Magnesium vacancies in crystals that contain oxygen compared by maximum atomic spin moment and maximum gap near the Fermi level

Using r2SCAN as implemented in VASP, we obtain the maximum atomic spin moment and maximum gap near the Fermi level of 7 magnesium vacancies in crystals that contain oxygen, shown in the table. All crystal structures are relaxed beforehand with PBEsol.

```
crystal,crystal structure,defect,max. spin moment of an atom (μB),max. gap near the Fermi level (eV)
MgO,rock salt,"Mg vacancy, cell of 31 atoms",0.2,5.64
Mg2TiO4,Imma,"Mg vacancy (4-fold site), cell of 27 atoms",0.5,1.91
CaMgC2O6,R-3,"Mg vacancy, cell of 39 atoms",0.2,5.65
Mg2Ga3InO8,R-3m,"Mg vacancy, cell of 27 atoms",0.4,2.97
MgSc2O4,spinel,"Mg vacancy, cell of 27 atoms",0.4,3.80
Mg6ZnO7,C2/m,"Mg vacancy (site 3 of 3), cell of 41 atoms",0.3,4.40
MgZnO2,R-3m,"Mg vacancy, +2.4% biaxial strain in the (0001) plane, cell of 27 atoms",0.2,3.14
```

Crystals with a larger maximum gap near the Fermi level tend to have a smaller maximum atomic spin moment, although the trend is not strict. Compared with the Mg vacancy in MgZnO2, the Mg vacancy in Mg6ZnO7 has a larger maximum gap near the Fermi level (4.40 eV against 3.14 eV) but a larger maximum atomic spin moment (0.3 μB against 0.2 μB), contrary to the trend. The largest maximum gap near the Fermi level belongs to the Mg vacancy in CaMgC2O6, with 5.65 eV. At the other end, the maximum gap near the Fermi level of the Mg vacancy in Mg2TiO4 is smallest, with 1.91 eV.